**Calculated formation energy and elastic constant C44 of crystals of space group P4_2/mnm**

For 12 crystals of space group P4_2/mnm, the formation energy and elastic constant C44 were calculated with MACE-MPA-0 using MACE, and the values are given below. The mean atomic mass is included for reference and follows from the formula rather than from the calculations.

| crystal | formation energy (eV/atom) | mean atomic mass (u) | C44 (GPa) |
|---|---|---|---|
| AlW2 | -0.021 | 131.55 | 82 |
| NbNi4P2 | -0.631 | 55.66 | 93 |
| Cs3PtO2 | -1.039 | 104.30 | 3 |
| CaBi2O6 | -1.488 | 61.56 | 36 |
| MgAs2O6 | -1.654 | 30.02 | 113 |
| GeO2 | -1.784 | 34.88 | 139 |
| SnO2 | -1.825 | 50.24 | 86 |
| MgP2O6 | -2.069 | 20.25 | 165 |
| NbO2 | -2.591 | 41.63 | 70 |
| Ta2ZnO6 | -2.708 | 58.14 | 76 |
| TiO2 | -3.180 | 26.62 | 109 |
| HfO2 | -3.713 | 70.16 | 108 |

Where the mean atomic mass is higher, the elastic constant C44 is mostly lower. Against the trend, a higher mean atomic mass is found for HfO2 than for NbO2 (70.16 u and 41.63 u), whereas the elastic constant C44 of HfO2 is higher: 108 GPa, compared with 70 GPa. The highest elastic constant C44 in the table is found for MgP2O6 (165 GPa), the lowest for Cs3PtO2 (3 GPa).